Calculated here with r2SCAN in the unnamed code: ionisation energy and minimum direct gap of 12 films with (100) faces, one row per crystal.

```
crystal            crystal structure                     film  ionisation energy (eV)  minimum direct gap (eV)
AlGa4As3P2(100)                I-4m2                    5.9 Å                    5.45                      1.0
Ga2In3As5(100)                  Imm2                    6.3 Å                    5.21                      0.9
In3AsP2(100)                    Imm2                    8.4 Å                    5.35                      1.5
AlGa2N3(100)                    Imm2                    7.9 Å                    5.79                      2.4
Ag3PSe4(100)                  Pmn2_1                   15.7 Å                    5.51                      1.3
Lu4S5O(100)                       C2                   19.6 Å                    5.82                      3.0
SrS3(100)                       Aea2                    6.7 Å                    4.90                      1.5
Mg2ZnSe2S(100)                Cmc2_1                    6.2 Å                    6.02                      3.1
Li3SbO4(100)                  I4/mmm                    8.3 Å                    6.24                      2.9
Ba6Sr5Pb4S15(100)                  –  11 Å, Pb at the surface                    4.93                      1.5
ZnGeO3(100)                     Pnma                    7.6 Å                    6.90                      2.1
GaInO3(100)                     C2/m                    6.4 Å                    7.01                      2.6
```

GaInO3(100) has the highest ionisation energy of the set, 7.01 eV, while the lowest ionisation energy is that of SrS3(100), 4.90 eV. Sorting by ionisation energy roughly sorts by minimum direct gap as well, with a higher ionisation energy usually meaning a larger minimum direct gap. Not every pair follows the tendency. The ionisation energy of AlGa4As3P2(100) is higher than that of SrS3(100) (5.45 eV versus 4.90 eV), while its minimum direct gap of 1.0 eV is smaller than the 1.5 eV of SrS3(100). A further pair goes against the trend as well. Compared with Lu4S5O(100), ZnGeO3(100) has the higher ionisation energy, 6.90 eV against 5.82 eV, but its minimum direct gap, at 2.1 eV, is smaller than the 3.0 eV of Lu4S5O(100). The 4 crystals that contain oxygen have a mean ionisation energy of 6.49 eV, against 5.39 eV for the rest.